# Crystals that contain lithium: effective hole mass and Debye temperature

The table holds 10 crystals that contain lithium with their effective hole mass and Debye temperature, all calculated with PBEsol using GPAW 26.7.0.

| crystal | structure | hole mass (mₑ) | elastic Debye temperature (K) |
|---|---|---|---|
| Na3LiH4 | Pm-3m | 0.959 | 595 |
| NaLi2Y3S6 | C2/m | 0.870 | 376 |
| LiIn2AgTe4 | I-4 | 0.242 | 157 |
| KLiHgTe2 | I-4m2 | 0.163 | 129 |
| Li4AlGa3C4 | P-43m | 0.425 | 820 |
| LiAuS2 | Pnnm | 1.029 | 169 |
| Li4Zn4AsP3 | P-43m | 0.194 | 470 |
| Li6SeS2 | I4/mmm | 0.700 | 494 |
| NaLiH2 | P4/mmm | 0.666 | 706 |
| Li4Al3GaC4 | P-43m | 0.487 | 981 |

LiAuS2 has the largest effective hole mass in the table (1.029 mₑ), and KLiHgTe2 has the smallest effective hole mass (0.163 mₑ). The Debye temperature does not follow the effective hole mass in any obvious way here. The 3 crystals that contain sulfur have a mean effective hole mass of 0.866 mₑ, the others one of 0.448 mₑ.